# The formation energy and minimum direct gap of crystals of space group C2/m that contain oxygen

The table below lists the formation energy and minimum direct gap of 12 crystals of space group C2/m that contain oxygen, calculated with PBEsol in the unnamed plane-wave code.

```
crystal     formation energy (eV/atom)  minimum direct gap (eV)
MgSb2O6                          −1.62                     1.40
Y2Si2O7                          −3.31                     4.84
MgTa2O6                          −2.84                     4.49
MgAs2O6                          −1.52                     2.74
GaInAg2O4                        −1.16                     0.81
NaLiAl2O4                        −2.67                     5.59
Li3Ag5O4                         −0.70                     0.85
Ca2Nb2O7                         −2.98                     4.16
SnCO4                            −1.11                     1.40
GeSnO4                           −1.44                     2.21
Li2AlGaO4                        −2.41                     5.04
Na2Cu2TeO6                       −1.14                     0.92
```

In general, a higher formation energy goes with a smaller minimum direct gap, although the trend is not strict. Li2AlGaO4 and Ca2Nb2O7 run against this tendency. Li2AlGaO4 has the higher formation energy of the two (−2.41 eV/atom and −2.98 eV/atom), while its minimum direct gap is larger (5.04 eV and 4.16 eV).